## Calculated band gap and effective electron mass of crystals that contain hydrogen

This table covers 7 crystals that contain hydrogen. Their band gap and effective electron mass were calculated with r2SCAN using VASP. The crystal structures had been relaxed with PBEsol before these calculations. Mean atomic masses in the table come directly from the formulas, not from the calculations.

| crystal | structure | mean atomic mass (u) | band gap (eV) | electron mass (mₑ) |
|---|---|---|---|---|
| LiH2N | I-4 | 5.74 | 3.9 | 0.551 |
| KH2N | I-4 | 13.78 | 2.2 | 0.586 |
| KCuH2O2 | Pm | 22.78 | 0.8 | 0.619 |
| GaHO2 | Pnma | 25.68 | 4.3 | 0.308 |
| CdGeH2O4 | Pm | 31.38 | 2.0 | 0.274 |
| Cs2InTlH6 | Fm-3m | 59.11 | 0.4 | 0.407 |
| Y2HSe2I | Pmm2 | 77.28 | 0.5 | 0.373 |

- The band gap and the mean atomic mass mostly move in opposite directions in this table.
- Compared with KH2N, GaHO2 has a larger band gap, 4.3 eV against 2.2 eV. Even so, its mean atomic mass of 25.68 u is higher than that of KH2N, 13.78 u.
- Between Cs2InTlH6, at 0.4 eV, and GaHO2, at 4.3 eV, lie all other band gaps of the table.